**Lattice parameter b and lattice parameter a of crystals of space group Cmm2 that contain iridium**

We calculated the lattice parameter b and lattice parameter a of 7 crystals of space group Cmm2 that contain iridium with PET-OMat-S, using UPET 0.3.1. The results are summarized in the table.

```json
[
  {"crystal": "IrRu2MoO8", "b (Å)": 6.48, "a (Å)": 6.4326},
  {"crystal": "Cu5Ir3", "b (Å)": 7.55, "a (Å)": 5.3268},
  {"crystal": "Al5Cu4Ir3", "b (Å)": 8.28, "a (Å)": 4.6118},
  {"crystal": "Ni5Ir3", "b (Å)": 7.33, "a (Å)": 5.2561},
  {"crystal": "Co5Ir3", "b (Å)": 7.29, "a (Å)": 5.2433},
  {"crystal": "NbIrRu2O8", "b (Å)": 6.65, "a (Å)": 6.5206},
  {"crystal": "IrRuW2O8", "b (Å)": 6.86, "a (Å)": 6.8769}
]
```

As a rule, the lattice parameter a is smaller where the lattice parameter b is larger, though the trend is not strict. For Cu5Ir3 and Co5Ir3, the relation is reversed. The lattice parameter b of Cu5Ir3 is larger (7.55 Å against 7.29 Å), but its lattice parameter a is larger (5.3268 Å against 5.2433 Å). Taking only the 3 crystals that contain oxygen, the lattice parameter a averages 6.6100 Å. The remaining crystals average 5.1095 Å. Of all entries, Al5Cu4Ir3 shows the smallest lattice parameter a, 4.6118 Å, while IrRuW2O8 shows the largest, 6.8769 Å.